For 11 point defects in crystals that contain nickel, the maximum gap near the Fermi level and maximum atomic spin moment were calculated with VASP at the PBE level and are given in the table.

```
crystal,crystal structure,defect,max. gap near the Fermi level (eV),max. spin moment of an atom (μB)
MnNiCl4,Cmmm,"Au-doped, cell of 24 atoms",0.3,4.3
Ni2SiO4,spinel,"Si-on-Ni antisite, cell of 28 atoms",0.3,1.5
Hf2NiPtGe2,P-4m2,"Pt-on-Hf antisite, cell of 24 atoms",0.4,0.0
TiTa2NiO8,Imm2,"Hf-doped, cell of 36 atoms",0.4,1.5
NiSbO3,R3,"Cl-doped, cell of 40 atoms",0.4,1.4
Cs2CoNiCl6,P-3m1,"Cl vacancy, cell of 29 atoms",0.4,2.5
Cs2MnNiI6,P-3m1,"I vacancy, cell of 29 atoms",0.5,4.3
NiN2O6,Pa-3,"Si-doped, cell of 36 atoms",0.9,1.6
ZrNiF6,Fm-3m,"Al-doped, cell of 32 atoms",1.3,1.5
K2NiF4,I4/mmm,"Mg-doped, cell of 28 atoms",1.8,1.6
KNiP3O9,R3,"O vacancy (site 3 of 3), cell of 27 atoms",2.1,1.7
```

A clear trend of the maximum atomic spin moment with the maximum gap near the Fermi level is not found for these crystals.